For 13 crystals of space group P2/m that contain sulfur, density, effective hole mass and band gap were calculated with r2SCAN using VASP 6.6.1. The results are tabulated below.

```
crystal      density (g/cm³)  hole mass (mₑ)  band gap (eV)
ScAg2SbS4               5.22             0.2          0.536
AlCdS2Cl                3.46             0.9          1.783
Ca2Mg4Se3S3             3.39             0.5          3.076
MnGaS2I                 4.21             0.5          0.895
ScAg2AsS4               5.02             0.2          0.404
CsLuSeS                 5.85             0.5          2.211
Zr3HfSn4S16             4.18             0.7          0.699
Pb4TeSeS2               7.78             0.1          0.503
InCdS2Cl                4.47             1.0          1.084
ScCdS2Cl                3.66             0.6          1.580
Mg2ZnCd3S6              4.62             0.4          0.753
ScAg2BiS4               5.93             0.2          1.102
ZrHf3Sn4S16             4.74             0.7          0.735
```

Where the effective hole mass is larger, the density is mostly lower. One exception is InCdS2Cl compared with Ca2Mg4Se3S3: its effective hole mass is larger (1.0 mₑ against 0.5 mₑ), but its density is higher (4.47 g/cm³ against 3.39 g/cm³). Pb4TeSeS2 has the highest density in the table, 7.78 g/cm³. The lowest density, 3.39 g/cm³, belongs to Ca2Mg4Se3S3. The series ScAg2AsS4 5.02 g/cm³, ScAg2SbS4 5.22 g/cm³, ScAg2BiS4 5.93 g/cm³ varies one element down a group, and the density goes up with every step. Separating the 3 crystals that contain chlorine gives a mean density of 3.86 g/cm³ for them and 5.09 g/cm³ for the rest. Calculations of this kind do not show whether all of these crystals can be made, and some exist only on paper.